For 13 crystals that contain oxygen, band gaps were calculated with r2SCAN in VASP 6.6.1, and the table gives the results. All calculations use structures relaxed with PBE. Mean atomic masses come from the formulas, not from the calculations.

| crystal | structure | band gap (eV) | mean atomic mass (u) |
|---|---|---|---|
| TiRuBi2O6 | Pmm2 | 0.000 | 66.3 |
| ZrHfS3O | Amm2 | 0.000 | 63.6 |
| CrBi2O6 | I-42m | 2.662 | 62.9 |
| BiFeO3 | R3m | 1.695 | 62.6 |
| PbTiO3 | cubic perovskite | 1.968 | 60.6 |
| LaTiNO2 | Pmma | 1.138 | 46.6 |
| Nb2WO8 | Cmmm | 1.355 | 45.2 |
| HfTi2O6 | P-3m1 | 1.855 | 41.1 |
| LaAl2SbO6 | R32 | 2.015 | 41.1 |
| Ba2CaTi3O9 | Amm2 | 2.640 | 40.2 |
| ZrTiO4 | Pnc2 | 3.546 | 33.8 |
| GeCO4 | C2 | 3.195 | 24.8 |
| Na2ZrAlBO6 | R3m | 3.583 | 24.6 |

For CrBi2O6 and Ba2CaTi3O9 the band gaps are nearly equal, 2.662 eV and 2.640 eV, while the mean atomic masses differ clearly, 62.9 u and 40.2 u. Where the band gap is larger, the mean atomic mass is mostly lower. CrBi2O6 and Nb2WO8 go against this tendency. The band gap of CrBi2O6 is 2.662 eV and that of Nb2WO8 is 1.355 eV, but the mean atomic mass of CrBi2O6, 62.9 u, is higher than that of Nb2WO8, 45.2 u.